### Calculated densities of states near the Fermi level for crystals that contain lead

Calculations with r2SCAN+rVV10 in the unnamed plane-wave code were carried out for 7 crystals that contain lead, and the resulting densities of states near the Fermi level are tabulated below. All structures had been relaxed with PBEsol before the values were calculated. The mean atomic mass is not a calculated result but follows from the formula.

| crystal | DOS within 0.2 eV of the Fermi level (states/eV per atom) | mean atomic mass (u) |
|---|---|---|
| TaPbSe2 (P-6m2) | 0.39 | 137 |
| Ti4HgPbC2 (P-6m2) | 0.35 | 78 |
| Si5Pb3 (Cm) | 0.31 | 95 |
| GeSnPb3C3 (P3m1) | 0.14 | 106 |
| ZnPbTe2 (R-3m) | 0.13 | 132 |
| Ga2Pb2Te5 (Cm) | 0.12 | 132 |
| Ge3Sn4Pb (Pm) | 0.07 | 112 |

TaPbSe2 has the highest density of states near the Fermi level of the table, 0.39 states/eV per atom, and Ge3Sn4Pb the lowest, 0.07 states/eV per atom. No clear relation between the mean atomic mass and the density of states near the Fermi level is seen in this table.